The table below lists the degree of spin polarisation near the Fermi level and shear modulus of 6 crystals of two elements, calculated with PBEsol in GPAW 26.7.0.

| crystal | structure | degree of spin polarisation (%) | shear modulus (GPa) |
|---|---|---|---|
| FeF2 | rutile | 100 | 33 |
| CoSn | CsCl type | 62 | 16 |
| GaNi3 | Cu3Au type | 41 | 86 |
| MnS | NiAs type | 21 | 68 |
| HfV | CsCl type | 17 | 27 |
| ZrV | CsCl type | 14 | 30 |

- Knowing the shear modulus of a crystal in this table says little about its degree of spin polarisation near the Fermi level.
- Of all entries, GaNi3 has the highest shear modulus (86 GPa) and CoSn the lowest (16 GPa).
- For the 3 entries that belong to the CsCl type, the shear modulus averages 24 GPa. For all other entries it averages 62 GPa.